**Reading a table of crystals that contain manganese: formation energy and net spin moment per atom**

The table below lists the formation energy and net spin moment per atom of 8 crystals that contain manganese, all calculated with r2SCAN+rVV10 in VASP.

| crystal | formation energy (eV/atom) | net moment per atom (μB) |
|---|---|---|
| MnSb2F12 (P-1) | -2.632 | 0.33 |
| MnTeS (P-6m2) | -0.425 | 1.01 |
| MnPt3 (Cu3Au type) | -0.522 | 1.16 |
| MnPd3 (Cu3Au type) | -0.372 | 1.24 |
| MnNi3 (Cu3Au type) | -0.213 | 1.38 |
| Mn3TeO6 (R-3) | -1.793 | 1.50 |
| MnCo3 (Cu3Au type) | -0.002 | 2.24 |
| Mn3Pb (Cu3Au type) | 0.187 | 2.97 |

The highest formation energy in the table belongs to Mn3Pb, at 0.187 eV/atom, and the lowest to MnSb2F12, at -2.632 eV/atom. Crystals with a higher formation energy tend, on the whole, to have a larger net spin moment per atom as well. This does not hold for every pair. Although the formation energy of MnTeS (-0.425 eV/atom) is higher than that of Mn3TeO6 (-1.793 eV/atom), the net spin moment per atom of MnTeS is smaller: 1.01 μB against 1.50 μB. The series MnNi3 -0.213 eV/atom, MnPd3 -0.372 eV/atom, MnPt3 -0.522 eV/atom shows the formation energy falling steadily as one element is replaced by the next one down its group.